Survey of volume per atom and density across crystals with the cubic Laves structure

The volume per atom and density tabulated here were calculated for 9 crystals with the cubic Laves structure. The calculations used LDA and were run in Quantum ESPRESSO. Mean atomic masses are included for reference. They are fixed by the composition and do not come from the calculations.

| crystal | mean atomic mass (u) | volume per atom (Å³) | density (g/cm³) |
|---|---|---|---|
| ZrW2 | 152.97 | 17.714 | 14.34 |
| CaNi2 | 52.49 | 14.040 | 6.21 |
| CaPd2 | 84.31 | 17.706 | 7.91 |
| BaPd2 | 116.72 | 20.024 | 9.68 |
| ScNi2 | 54.11 | 12.690 | 7.08 |
| ScAl2 | 32.97 | 17.202 | 3.18 |
| BaRh2 | 114.38 | 19.142 | 9.92 |
| CaAl2 | 31.35 | 20.098 | 2.59 |
| MgW2 | 130.66 | 17.326 | 12.52 |

There is no evident trend linking the mean atomic mass to the volume per atom across these entries. A near match in volume per atom, 20.024 Å³ for BaPd2 and 20.098 Å³ for CaAl2, does not carry over to the mean atomic mass, which is 116.72 u and 31.35 u respectively.